### Densities of states near the Fermi level of crystals that contain copper

Calculations with PBE+D4 in VASP gave the densities of states near the Fermi level of 7 crystals that contain copper shown in the table. Input structures: relaxed with PBEsol. Unlike the other columns, mean atomic mass does not come from the calculations but from the formula.

```
crystal,structure,DOS within 0.2 eV of the Fermi level (states/eV per atom),mean atomic mass (u)
BaInCuH6,F-43m,0.125,36
ZnCuS2,P3m1,0.469,48
LaInCu2,Heusler,0.388,95
SrCu2N2,P2/m,0.690,49
Cu2Br3,R-3c,0.875,73
MgAl2Cu,Cmcm,0.273,35
AlCu,P2_1/m,0.207,45
```

- The data show a general tendency for density of states near the Fermi level to increase as mean atomic mass increases.
- LaInCu2 and SrCu2N2 do not follow this tendency. The mean atomic mass of LaInCu2 is higher (95 u vs. 49 u), yet its density of states near the Fermi level is lower than that of SrCu2N2 (0.388 states/eV per atom vs. 0.690 states/eV per atom).
- Density of states near the Fermi level: maximum 0.875 states/eV per atom for Cu2Br3, minimum 0.125 states/eV per atom for BaInCuH6.